## Films that contain aluminium: ionisation energy, band gap and electron affinity

For 11 films that contain aluminium the calculated ionisation energy, band gap and electron affinity are given below. The calculations used r2SCAN and were run in the unnamed plane-wave code. All structures had first been relaxed using PBE.

```json
[
  {"crystal": "ScAlIn2N4(010)", "crystal structure": "Cm", "film": "6.9 Å", "ionisation energy (eV)": 5.1, "band gap (eV)": 1.56, "electron affinity (eV)": 3.5},
  {"crystal": "AlAgTe2(11-20)", "crystal structure": "R-3m", "film": "8.2 Å", "ionisation energy (eV)": 5.8, "band gap (eV)": 2.46, "electron affinity (eV)": 3.3},
  {"crystal": "AlWMo2N4(010)", "crystal structure": "Cm", "film": "6.2 Å", "ionisation energy (eV)": 4.0, "band gap (eV)": 0.24, "electron affinity (eV)": 3.8},
  {"crystal": "Al2Ga2InSb5(11-20)", "crystal structure": "R3m", "film": "6.7 Å", "ionisation energy (eV)": 4.9, "band gap (eV)": 0.34, "electron affinity (eV)": 4.6},
  {"crystal": "Al3InSb2P2(010)", "crystal structure": "Cm", "film": "10.6 Å", "ionisation energy (eV)": 5.4, "band gap (eV)": 1.10, "electron affinity (eV)": 4.3},
  {"crystal": "AlGaInBSb4(010)", "crystal structure": "Cm", "film": "10.7 Å", "ionisation energy (eV)": 4.9, "band gap (eV)": 0.74, "electron affinity (eV)": 4.1},
  {"crystal": "AlGaPN(11-20)", "crystal structure": "R3m", "film": "7.0 Å", "ionisation energy (eV)": 5.0, "band gap (eV)": 0.92, "electron affinity (eV)": 4.1},
  {"crystal": "Al2Ga3SbAs4(010)", "crystal structure": "Imm2", "film": "6.2 Å", "ionisation energy (eV)": 5.0, "band gap (eV)": 0.21, "electron affinity (eV)": 4.8},
  {"crystal": "Al5InN6(10-10)", "crystal structure": "P31m", "film": "9.6 Å", "ionisation energy (eV)": 6.3, "band gap (eV)": 2.83, "electron affinity (eV)": 3.4},
  {"crystal": "GaAlSb2(11-20)", "crystal structure": "R3m", "film": "13.2 Å", "ionisation energy (eV)": 4.9, "band gap (eV)": 0.91, "electron affinity (eV)": 4.0},
  {"crystal": "TaAlN2O(010)", "crystal structure": "Cc", "film": "9.2 Å", "ionisation energy (eV)": 5.2, "band gap (eV)": 1.76, "electron affinity (eV)": 3.5}
]
```

Of all entries, Al2Ga3SbAs4(010) shows the largest electron affinity (4.8 eV) and AlAgTe2(11-20) the smallest (3.3 eV). In most pairs of crystals, the one with the larger electron affinity has the smaller band gap. Compare Al3InSb2P2(010) and AlWMo2N4(010): electron affinity 4.3 eV and 3.8 eV, band gap 1.10 eV and 0.24 eV. Here the crystal with the larger electron affinity has the larger band gap, against the trend.